Values of minimum direct gap, lattice parameter b and lattice parameter a are given for 9 crystals of space group Pmn2_1 that contain hydrogen. They were obtained from PBEsol calculations run in VASP 6.6.1.

```
crystal  minimum direct gap (eV)   b (Å)  a (Å)
GaHO2                        3.4  4.3041   2.97
SrCaH4                       3.5  6.0401   3.68
YHO2                         5.1  4.7823   3.47
InHO2                        2.0  4.5549   3.29
LuHO2                        4.4  4.7223   3.38
BaCaH4                       2.9  6.3471   3.86
ScHO2                        4.5  4.5585   3.18
AlHO2                        6.0  4.1859   2.84
LiAgH2                       1.8  5.3015   3.10
```

No crystal in the table exceeds BaCaH4 in lattice parameter a (3.86 Å), and none falls below AlHO2 (2.84 Å). The table shows a broad positive relation between lattice parameter b and lattice parameter a: a larger lattice parameter b usually accompanies a larger lattice parameter a. An exception is LiAgH2: its lattice parameter b is larger than that of InHO2 (5.3015 Å against 4.5549 Å), yet its lattice parameter a is smaller (3.10 Å against 3.29 Å). Values of lattice parameter a along a group: AlHO2 2.84 Å, GaHO2 2.97 Å, InHO2 3.29 Å. Each step down the group increases the lattice parameter a.